Crystals of space group P3m1 that contain selenium: calculated lattice parameter a and effective hole mass

Listed here are 11 crystals of space group P3m1 that contain selenium together with their lattice parameter a and effective hole mass, as calculated in VASP at the r2SCAN+D3(BJ) level. The mean atomic mass is not a calculated result but follows directly from the formula.

| crystal | mean atomic mass (u) | a (Å) | hole mass (mₑ) |
|---|---|---|---|
| Al4TeSeS2 | 47.3 | 3.735 | 0.311 |
| ZrHf2SeS5 | 76.4 | 3.657 | 0.334 |
| Ga3InSe4 | 80.0 | 3.816 | 0.288 |
| Sn3Se4S2 | 81.8 | 3.771 | 0.636 |
| HfSnSe2S2 | 86.5 | 3.711 | 0.350 |
| Ga6In2Te3Se5 | 89.1 | 3.944 | 0.279 |
| In8TeSe4S3 | 91.1 | 4.005 | 0.333 |
| ZrHf4Se8S2 | 100.1 | 3.726 | 0.295 |
| W4Se5S3 | 102.2 | 3.248 | 0.794 |
| Hf4PtSe8S2 | 107.0 | 3.710 | 1.656 |
| In2TeSe | 109.1 | 4.176 | 0.178 |

There is a broad tendency for the lattice parameter a to fall as the effective hole mass rises, with some exceptions. Sn3Se4S2 and ZrHf2SeS5 run against this trend. The effective hole mass of Sn3Se4S2 is larger (0.636 mₑ versus 0.334 mₑ), while its lattice parameter a is larger (3.771 Å versus 3.657 Å). Another exception is In8TeSe4S3, whose effective hole mass of 0.333 mₑ is larger than the 0.288 mₑ of Ga3InSe4, while its lattice parameter a of 4.005 Å is nonetheless larger than that of Ga3InSe4, which is 3.816 Å. The lattice parameter a is largest for In2TeSe, at 4.176 Å, and smallest for W4Se5S3, at 3.248 Å. Among the 4 crystals that contain indium, the lattice parameter a averages 3.985 Å. Among the remaining crystals it averages 3.651 Å.